Here you'll find 13 crystals of space group Fm-3m that contain lead. For each, the shear modulus, lattice parameter a, maximum zone-centre phonon frequency without LO shift and elastic constant C11 were calculated with PET-OMat-S in UPET 0.3.1.

```
crystal,shear modulus (GPa),a (Å),"max. phonon at Γ, no LO shift (cm⁻¹)",C11 (GPa)
SrRu2PbO6,56.82,7.96,656.60,232
NiMoPb2O6,56.97,8.01,772.52,203
CoWPb2O6,47.84,8.08,799.22,184
TaRuPb2O6,62.63,8.06,767.17,290
GaPb3,4.06,7.79,64.63,38
Cs2CuPbBr6,7.25,11.16,153.09,30
Rb2CuPbBr6,7.55,11.08,159.95,33
Ca6PbBiN2,41.23,9.84,369.10,100
LaNi2PbS6,11.80,9.12,368.56,122
K2CuPbBr6,5.65,11.03,164.69,35
ZnWPb2O6,40.99,8.11,808.58,176
Ti2SnPbO6,86.02,7.92,779.13,277
Al2SnPbO6,77.31,7.57,756.48,227
```

The highest elastic constant C11 in the table belongs to TaRuPb2O6, at 290 GPa, and the lowest elastic constant C11 belongs to Cs2CuPbBr6, at 30 GPa. There is a general tendency here: the shear modulus is mostly higher where the elastic constant C11 is higher. Compare GaPb3 with Cs2CuPbBr6. Although the elastic constant C11 of GaPb3 is higher (38 GPa against 30 GPa), its shear modulus is lower, at 4.06 GPa against 7.25 GPa. The series K2CuPbBr6 35 GPa, Rb2CuPbBr6 33 GPa, Cs2CuPbBr6 30 GPa swaps one element for the next one down its group, and each time the elastic constant C11 goes down. The 7 crystals that contain oxygen have a mean elastic constant C11 of 227 GPa, the others one of 60 GPa.